Listed are 6 crystals of space group P-43m that contain carbon with their band gap, formation energy, volume per atom and elastic constant C11, all calculated with PBEsol as implemented in GPAW 26.7.0.

```
crystal  band gap (eV)  formation energy (eV/atom)  volume per atom (Å³)  C11 (GPa)
Ge3C5            1.137                        0.68                 10.21        406
Si3SnC4          1.678                        0.08                 11.59        332
Si5C3            0.000                        0.17                 12.53        278
Ge5C3            0.000                        0.60                 14.43        232
Ge7C             0.000                        0.30                 19.83        132
Sn5C3            0.000                        0.94                 19.94        130
```

The elastic constants C11 span 130 GPa (Sn5C3) to 406 GPa (Ge3C5). Sorted by elastic constant C11, the crystals stand in exactly the reverse order of their ranking by volume per atom. Along Si5C3 278 GPa, Ge5C3 232 GPa, Sn5C3 130 GPa, where only one element changes down its group, the elastic constant C11 falls at each step. With PBEsol, calculated band gaps usually fall short of measured ones.